### Calculated lattice parameter b, lattice parameter a and minimum optical phonon frequency for crystals of space group Pmmn that contain silicon

The table gives lattice parameter b, lattice parameter a and minimum optical phonon frequency for 6 crystals of space group Pmmn that contain silicon, calculated with PET-OMAD-S in UPET.

\begin{tabular}{lrrr}
\hline
crystal & b (Å) & a (Å) & min. optical phonon at Γ (cm⁻¹) \\
\hline
Zr3HfSi4 & 7.725 & 3.8086 & -119.4 \\
ZrHfSi2 & 7.706 & 3.7952 & -112.3 \\
ZrTiSi2 & 7.502 & 3.6456 & -77.7 \\
HfNb3Si4 & 7.440 & 3.6202 & -59.6 \\
HfTa3Si4 & 7.507 & 3.5897 & -53.0 \\
HfNbSi2 & 7.537 & 3.6559 & -26.1 \\
\hline
\end{tabular}

Lattice parameter a and minimum optical phonon frequency tend to move in opposite directions in this table. HfNbSi2 and HfNb3Si4 go against this tendency. The lattice parameter a of HfNbSi2 is 3.6559 Å and that of HfNb3Si4 is 3.6202 Å, but the minimum optical phonon frequency of HfNbSi2, -26.1 cm⁻¹, is higher than that of HfNb3Si4, -59.6 cm⁻¹. Minimum optical phonon frequency ranges from -119.4 cm⁻¹ for Zr3HfSi4 to -26.1 cm⁻¹ for HfNbSi2. Phonon frequencies below zero in the table are imaginary ones. Their presence means the structure does not hold in this form.